The following table gives calculated values for the density of states near the Fermi level, surface energy and work function of 20 films with (11-20) faces. All values come from PBE calculations performed in CP2K.

| crystal | crystal structure | film | DOS within 0.2 eV of the Fermi level (states/eV per atom) | surface energy (J/m²) | work function (eV) |
|---|---|---|---|---|---|
| Y2C(11-20) | R-3m | 5.4 Å | 1.2 | 1.395 | 2.871 |
| Ti2GaAs3(11-20) | P-6m2 | 3.6 Å | 1.0 | 0.699 | 5.016 |
| MgHf(11-20) | WC type | 9.1 Å | 0.8 | 1.245 | 3.490 |
| CaSi2(11-20) | CdI2 type | 5.8 Å | 0.5 | 0.827 | 4.293 |
| LaNiSnH2(11-20) | P6_3/mmc | 4.4 Å | 0.7 | 0.968 | 3.880 |
| NiAuSn2(11-20) | P-3m1 | 8.4 Å | 0.7 | 0.874 | 4.537 |
| Re(11-20) | hcp | 5.5 Å | 1.0 | 3.308 | 4.742 |
| NbVN2(11-20) | P3m1 | 9.3 Å | 0.8 | 1.395 | 3.872 |
| YTe(11-20) | NiAs type | 4.2 Å | 0.8 | 0.493 | 3.547 |
| TiTaAlC(11-20) | P-3m1 | 4.6 Å | 0.7 | 2.617 | 3.748 |
| RhRu(11-20) | R-3m | 8.0 Å | 1.5 | 2.654 | 4.272 |
| LaCuAg(11-20) | P-6m2 | 9.2 Å | 0.9 | 0.960 | 3.467 |
| BaHfCCl(11-20) | R3m | 3.6 Å | 0.5 | 0.639 | 1.885 |
| ZrNbN2(11-20) | P-6m2 | 7.7 Å | 0.7 | 2.374 | 3.736 |
| Ti2CN(11-20) | R-3m | 7.6 Å | 0.4 | 3.165 | 3.538 |
| HfWC(11-20) | P3m1 | 4.7 Å | 0.6 | 2.880 | 3.486 |
| IrRu(11-20) | WC type | 9.6 Å | 1.4 | 3.300 | 4.707 |
| HfMoN2(11-20) | P-6m2 | 7.5 Å | 0.7 | 1.459 | 3.892 |
| HfTaNb2C3(11-20) | R3m | 7.9 Å | 0.6 | 3.049 | 3.563 |
| MoSiC2(11-20) | R3m | 4.7 Å | 0.5 | 1.812 | 4.705 |

The surface energy ranges from 0.493 J/m² for YTe(11-20) to 3.308 J/m² for Re(11-20). Within this set, the work function does not follow the surface energy in any recognizable way.